**Computed outward shift of the neighbours, defect formation energy and maximum shift of a host atom for point defects in crystals that contain phosphorus**

For 9 point defects in crystals that contain phosphorus, the following table gives the outward shift of the neighbours, defect formation energy and maximum shift of a host atom as calculated with PET-OMat-S in UPET.

| crystal | crystal structure | defect | mean outward shift of neighbours (Å) | defect formation energy (eV) | max. shift of a host atom (Å) |
|---|---|---|---|---|---|
| Ga4As3P | Pmm2 | As-on-P antisite, cell of 32 atoms | 0.07 | 0.154 | 0.1 |
| AlB3Sb2P2 | Cmm2 | P vacancy, cell of 31 atoms | -0.48 | 0.537 | 2.3 |
| GaBP2 | P3m1 | P-on-Ga antisite, cell of 36 atoms | 0.01 | 1.170 | 0.1 |
| In2SbP | P3m1 | P vacancy, cell of 35 atoms | -0.16 | 1.746 | 1.1 |
| In5As4P | R3m | P-on-In antisite (site 3 of 5), cell of 30 atoms | -0.17 | 1.812 | 0.2 |
| GaP | zinc blende | P vacancy, cell of 31 atoms | -0.14 | 3.170 | 0.1 |
| Al2Ga3InP6 | Pmm2 | P vacancy (site 6 of 6), cell of 23 atoms | -0.11 | 3.336 | 0.7 |
| Al3GaAs2P2 | Pm | As vacancy (next to 4 Al), cell of 31 atoms | -0.17 | 3.594 | 0.3 |
| AlGa2As2P | P3m1 | Al vacancy, cell of 23 atoms | -0.11 | 3.719 | 0.2 |

The outward shift of the neighbours and the maximum shift of a host atom mostly pull in opposite directions here: a larger outward shift of the neighbours usually comes with a smaller maximum shift of a host atom. Not every crystal fits, though. The P vacancy in Al2Ga3InP6 has a larger outward shift of the neighbours than the P-on-In antisite in In5As4P (-0.11 Å against -0.17 Å), yet a larger maximum shift of a host atom (0.7 Å against 0.2 Å). The mean outward shift of the neighbours is -0.07 Å among the 6 crystals that contain gallium, compared with -0.27 Å among the rest. We treat the defects as neutral, with energies given for exchange of atoms with the pure elements.